## Work function and surface energy of films that contain zinc

The table lists work function and surface energy for 7 films that contain zinc. All values were calculated with PBE in GPAW.

```
crystal         crystal structure    film  work function (eV)  surface energy (J/m²)
ZnAuGe2(100)               Pmn2_1   6.0 Å                4.38                    0.3
ZnCuSeS(11-20)               P3m1   5.7 Å                5.63                    0.4
ZnAl4Pd(100)                 I422  12.4 Å                4.28                    1.0
ZnPt(110)                  P4/mmm  12.2 Å                4.67                    1.5
Ti2ZnPt(110)                 P4mm   6.8 Å                4.40                    1.6
Mn3Zn2Al(110)              P4/mmm   5.8 Å                4.28                    1.7
MgZnO2(100)                  Pmmn   4.6 Å                4.57                    1.9
```

The surface energy and the work function show no clear relation in this table.